# Crystals of the CsCl type: formation energy and lattice parameter a

For 8 crystals of the CsCl type, the formation energy and lattice parameter a were calculated at the PBE+D4 level using the unnamed code. The results are collected in the following table.

```
crystal  formation energy (eV/atom)  a (Å)
LiCl                          −1.67   3.25
RhAl                          −1.11   2.97
IrAl                          −0.96   2.98
RuAl                          −0.68   2.98
PdIn                          −0.54   3.27
TiCo                          −0.38   2.96
FeAl                          −0.35   2.84
LiH                           −0.25   2.49
```

A higher formation energy mostly goes with a smaller lattice parameter a in this table. The trend does not hold for every pair. PdIn has the higher formation energy (−0.54 eV/atom against −1.11 eV/atom), yet its lattice parameter a is larger than that of RhAl (3.27 Å against 2.97 Å). The formation energy ranges from −1.67 eV/atom for LiCl to −0.25 eV/atom for LiH.